For 13 crystals with the rock-salt structure, we calculated the densities of states near the Fermi level. The calculations used r2SCAN and were carried out in VASP 6.6.1. A separate method, PBE, was used to relax the structures first. The mean atomic mass comes from the formula alone, not from the calculations.

```json
[
  {"crystal": "NbAs", "DOS within 0.2 eV of the Fermi level (states/eV per atom)": 0.88, "mean atomic mass (u)": 84},
  {"crystal": "FeN", "DOS within 0.2 eV of the Fermi level (states/eV per atom)": 0.73, "mean atomic mass (u)": 35},
  {"crystal": "SiPb", "DOS within 0.2 eV of the Fermi level (states/eV per atom)": 0.56, "mean atomic mass (u)": 118},
  {"crystal": "GaP", "DOS within 0.2 eV of the Fermi level (states/eV per atom)": 0.53, "mean atomic mass (u)": 50},
  {"crystal": "ZnTe", "DOS within 0.2 eV of the Fermi level (states/eV per atom)": 0.44, "mean atomic mass (u)": 96},
  {"crystal": "ZrN", "DOS within 0.2 eV of the Fermi level (states/eV per atom)": 0.33, "mean atomic mass (u)": 53},
  {"crystal": "SnP", "DOS within 0.2 eV of the Fermi level (states/eV per atom)": 0.31, "mean atomic mass (u)": 75},
  {"crystal": "TaC", "DOS within 0.2 eV of the Fermi level (states/eV per atom)": 0.31, "mean atomic mass (u)": 96},
  {"crystal": "ScSb", "DOS within 0.2 eV of the Fermi level (states/eV per atom)": 0.15, "mean atomic mass (u)": 83},
  {"crystal": "ZrC", "DOS within 0.2 eV of the Fermi level (states/eV per atom)": 0.13, "mean atomic mass (u)": 52},
  {"crystal": "SiC", "DOS within 0.2 eV of the Fermi level (states/eV per atom)": 0.12, "mean atomic mass (u)": 20},
  {"crystal": "YSb", "DOS within 0.2 eV of the Fermi level (states/eV per atom)": 0.11, "mean atomic mass (u)": 105},
  {"crystal": "ScAs", "DOS within 0.2 eV of the Fermi level (states/eV per atom)": 0.11, "mean atomic mass (u)": 60}
]
```

The mean atomic mass barely separates NbAs (84 u) from ScSb (83 u). The density of states near the Fermi level does, at 0.88 states/eV per atom and 0.15 states/eV per atom. For this set of crystals, the density of states near the Fermi level does not track the mean atomic mass. On average, the density of states near the Fermi level is 0.19 states/eV per atom for the 3 crystals that contain carbon. For the rest, it is 0.42 states/eV per atom.